## Point defects in crystals that contain oxygen and their calculated gap between filled and empty levels and maximum atomic spin moment

The table below lists the gap between filled and empty levels and maximum atomic spin moment of 17 point defects in crystals that contain oxygen, all of which were calculated with HSE06 in the unnamed code. Structural relaxation had already been carried out with r2SCAN before these values were calculated.

<table>
<tr><th>crystal</th><th>crystal structure</th><th>defect</th><th>gap between filled and empty levels (eV)</th><th>max. spin moment of an atom (μB)</th></tr>
<tr><td>ZnGeO3</td><td>Pnma</td><td>Ga-doped, cell of 40 atoms</td><td>0.00</td><td>0.104</td></tr>
<tr><td>In2Si2O7</td><td>Fd-3m</td><td>Zn-doped, cell of 44 atoms</td><td>0.00</td><td>0.159</td></tr>
<tr><td>Ba4Zr3O10</td><td>I4/mmm</td><td>Na-doped, cell of 34 atoms</td><td>0.00</td><td>0.162</td></tr>
<tr><td>Ag3SeNO3</td><td>R3c</td><td>Bi-doped, cell of 32 atoms</td><td>0.00</td><td>0.192</td></tr>
<tr><td>SrTiO3</td><td>I4/mcm</td><td>Zn-doped, cell of 40 atoms</td><td>0.00</td><td>0.194</td></tr>
<tr><td>LaNbO4</td><td>I4_1/a</td><td>Ge-doped, cell of 48 atoms</td><td>0.30</td><td>0.204</td></tr>
<tr><td>Ba2LaNbO6</td><td>I4/m</td><td>Ba-on-La antisite, cell of 40 atoms</td><td>0.00</td><td>0.223</td></tr>
<tr><td>GaBO3</td><td>R-3c</td><td>Ge-doped, cell of 40 atoms</td><td>1.34</td><td>0.268</td></tr>
<tr><td>InGaZnO4</td><td>R3m</td><td>N-doped, cell of 28 atoms</td><td>0.00</td><td>0.562</td></tr>
<tr><td>Ag2O3</td><td>Fdd2</td><td>Pd-doped, cell of 30 atoms</td><td>1.51</td><td>0.580</td></tr>
<tr><td>AlGa3O6</td><td>R3</td><td>Ga vacancy (site 2 of 3), cell of 39 atoms</td><td>1.24</td><td>0.631</td></tr>
<tr><td>MgGeSnO5</td><td>Amm2</td><td>N-doped, cell of 48 atoms</td><td>3.24</td><td>0.669</td></tr>
<tr><td>KLi4NbO5</td><td>P-1</td><td>Li-on-Nb antisite, cell of 44 atoms</td><td>1.33</td><td>0.760</td></tr>
<tr><td>ZrHf3O8</td><td>Pmm2</td><td>Hf vacancy (site 1 of 2), cell of 23 atoms</td><td>2.03</td><td>0.788</td></tr>
<tr><td>ScHfTaO6</td><td>P4_2nm</td><td>Hf vacancy, cell of 35 atoms</td><td>1.88</td><td>1.111</td></tr>
<tr><td>LuVO4</td><td>I4_1/amd</td><td>V vacancy, cell of 35 atoms</td><td>0.45</td><td>1.130</td></tr>
<tr><td>PbTiO3</td><td>P4mm</td><td>Re-doped, cell of 40 atoms</td><td>1.08</td><td>1.582</td></tr>
</table>

As the maximum atomic spin moment becomes larger, the gap between filled and empty levels generally becomes larger as well, though a few crystals may depart from this pattern. The comparison between the V vacancy in LuVO4 and Pd-doped Ag2O3 runs the other way. Although the maximum atomic spin moment of the V vacancy in LuVO4 is larger, at 1.130 μB against 0.580 μB, its gap between filled and empty levels is smaller, at 0.45 eV against 1.51 eV.